Here we collect 16 crystals of two elements and list their minimum optical phonon frequency, elastic constant C13, Poisson's ratio and bulk modulus. All values were calculated with PET-OMAD-S, using UPET.

```
crystal  structure  min. optical phonon at Γ (cm⁻¹)  C13 (GPa)  Poisson's ratio  bulk modulus (GPa)
TaC        WC type                              445        173             0.29               271.0
Pd5Pt3        R-3m                              101        180             0.40               231.8
In2O3         R-3c                              121        111             0.33               160.2
NbAs     NiAs type                              168        136             0.26               151.9
ScAg2       I4/mmm                              129         67             0.33                98.1
Mg3Ag13       P4mm                               45         78             0.32                94.6
Al3Ag       I4/mmm                              111         59             0.36                84.1
YAg2        I4/mmm                              110         62             0.32                83.4
SrSi2         R-3m                              130         23             0.21                55.7
La2Bi       I4/mmm                               34         30             0.40                45.8
KO        P6_3/mmc                               80         17             0.32                34.2
Ca5Bi3    P6_3/mcm                               45         16             0.21                33.8
Ba3Ge2    P4_32_12                               30         21             0.27                30.2
K2O         rutile                               63         13             0.28                25.7
WS3         P4/nmm                              -97          9             0.28                23.8
Li5Hg        P-6m2                               47         10             0.36                18.3
```

The bulk modulus runs from 18.3 GPa for Li5Hg up to 271.0 GPa for TaC. A higher elastic constant C13 usually goes with a higher bulk modulus in this table. This is a tendency, and it has exceptions. Pd5Pt3 and TaC run against this: Pd5Pt3 has the higher elastic constant C13 (180 GPa against 173 GPa), yet its bulk modulus is lower (231.8 GPa against 271.0 GPa). Read the negative entries in this phonon table as imaginary frequencies. Where one appears, the structure as given is not stable.